Films that contain niobium: density of states near the Fermi level and mean nearest-neighbour distance

Each row is one of 14 films that contain niobium. The columns give the density of states near the Fermi level and mean nearest-neighbour distance. These are calculated values (PBEsol, the unnamed code).

```
crystal	crystal structure	film	DOS within 0.2 eV of the Fermi level (states/eV per atom)	mean nearest-neighbour distance (Å)
HfNb2(11-20)	P-3m1	7.1 Å	1.492	2.794
Nb2Ni(100)	I4/mcm	9.2 Å	1.217	2.516
Nb8Au(110)	I4/mmm	13.7 Å	1.139	2.779
Ta2NbW5(100)	I4/mmm	6.8 Å	0.906	2.713
NbW2Mo3(100)	C2/m	9.5 Å	0.807	2.645
Nb2Te3(010)	C2/m	5.5 Å	0.587	2.716
HfTa2Nb3C3(11-20)	–	9 Å, Hf at the surface	0.539	2.118
Nb2AlC(10-10)	P6_3/mmc	13.4 Å	0.530	2.307
Nb5CN4(110)	I4/m	4.9 Å	0.497	2.086
NbW2CN2(100)	C2	6.1 Å	0.491	2.072
Nb3S4(0001)	P6_3/m	5.0 Å	0.409	2.389
TiTaNb2C4(110)	P4mm	11.1 Å	0.404	2.132
NbAl5Ni2(100)	I4/mmm	7.9 Å	0.364	2.465
TiNbO4(100)	I-4m2	7.8 Å	0.179	1.876
```

Compare the density of states near the Fermi level and mean nearest-neighbour distance columns. Mostly, where the density of states near the Fermi level is higher, the mean nearest-neighbour distance is larger too. Not all crystals follow it. HfTa2Nb3C3(11-20) has a higher density of states near the Fermi level than NbAl5Ni2(100), 0.539 states/eV per atom versus 0.364 states/eV per atom. Its mean nearest-neighbour distance, however, is smaller: 2.118 Å versus 2.465 Å. The mean nearest-neighbour distance is largest for HfNb2(11-20) (2.794 Å) and smallest for TiNbO4(100) (1.876 Å).